Using SevenNet and SevenNet-l3i5, we calculated the bulk modulus, mean nearest-neighbour distance and shear modulus of 10 crystals that contain antimony, and the table that follows lists them for each crystal.

| crystal | bulk modulus (GPa) | mean nearest-neighbour distance (Å) | shear modulus (GPa) |
|---|---|---|---|
| Cs3K2AgSb2 (R-3m) | 10 | 3.396 | 5.4 |
| Na4Zn4Sb2AsP (I4mm) | 32 | 2.766 | 11.2 |
| Sb3As5 (R3m) | 33 | 2.647 | 17.2 |
| Li2NbSbS6 (R-3) | 34 | 2.479 | 16.9 |
| In2SbP (P-4m2) | 44 | 2.689 | 20.2 |
| Al2GaInSb2As2 (Cc) | 53 | 2.576 | 21.8 |
| Ag3Bi2SbS6 (P-3m1) | 61 | 2.802 | 14.7 |
| MnCoBi2Sb2 (Pm) | 62 | 2.619 | 21.6 |
| NaSbO2 (R-3m) | 71 | 2.399 | 34.7 |
| Fe3NiSb4 (P2/m) | 116 | 2.567 | 41.1 |

As for the shear modulus, the two ends of the range are marked by Fe3NiSb4 with 41.1 GPa and by Cs3K2AgSb2 with 5.4 GPa. Crystals with a higher shear modulus tend to have a higher bulk modulus as well. Not every pair follows the trend. Compare Sb3As5 and Ag3Bi2SbS6: the shear modulus is 17.2 GPa for Sb3As5 and 14.7 GPa for Ag3Bi2SbS6, while the bulk modulus is 33 GPa and 61 GPa, so here the bulk modulus is lower for the crystal whose shear modulus is higher.